For 8 crystals of space group P-3m1, I calculated the elastic constant C13, shear modulus and elastic constant C11 with PET-OMat-S, using UPET. The values are collected below.

```
crystal      C13 (GPa)  shear modulus (GPa)  C11 (GPa)
TiNb3Al2Rh6     130.01                   17        247
Ti2CdSiO6       112.46                   38        199
TiAl2Ni3         95.06                   59        263
TiCrWN3         237.27                   88        436
V3MoC2          133.04                   96        408
Hf2VO6          198.02                  115        396
Nb2N3           150.10                  167        505
ZrTaC2          153.46                  180        490
```

As a rule, though not without exceptions, a higher elastic constant C11 goes together with a higher shear modulus in this table. An exception is TiCrWN3: its elastic constant C11 (436 GPa) is higher than that of Hf2VO6 (396 GPa), yet its shear modulus (88 GPa) is lower than that of Hf2VO6 (115 GPa). Some of the crystals considered exist only on paper, and calculations of this type do not indicate which of them can be made.